### Calculated lattice parameter a and density of crystals of space group R-3 that contain selenium

Calculations with PBEsol in GPAW yield the lattice parameter a and density of the 17 crystals of space group R-3 that contain selenium in the table. No calculation is needed for the mean atomic mass, which follows from the formula.

```
crystal	a (Å)	density (g/cm³)	mean atomic mass (u)
Ir3RuSe8	8.4645	10.2	109.12
Ir3Se8	8.4464	9.5	109.86
PdPt3Se8	8.7081	9.5	110.29
Pd3PtSe8	8.6697	8.2	95.51
LiBi6Se8	8.8886	7.7	126.17
NiMo6Se8	9.5209	7.4	84.41
Rh3Se8	8.4779	7.4	85.50
Mo6SbSe8	9.4334	7.4	88.62
FeMo6Se8	9.4715	7.4	84.22
MnMo6Se8	9.4818	7.2	84.16
InMo6Se8	9.4226	7.2	88.15
LiMo6Se8	9.4904	6.9	80.96
NaMo6Se8	9.4636	6.8	82.03
ScCu3Se3	6.7555	6.3	67.50
Li2NbBiSe6	6.3301	5.9	78.96
Sb3Se8	9.6330	5.8	90.64
MgTiSe3	6.4798	4.7	61.82
```

In the table, the largest lattice parameter a belongs to Sb3Se8 (9.6330 Å) and the smallest lattice parameter a to Li2NbBiSe6 (6.3301 Å). The values of mean atomic mass and lattice parameter a in the table appear unrelated. A mean lattice parameter a of 9.4692 Å holds for the 7 crystals that contain molybdenum, and one of 8.0854 Å for the others.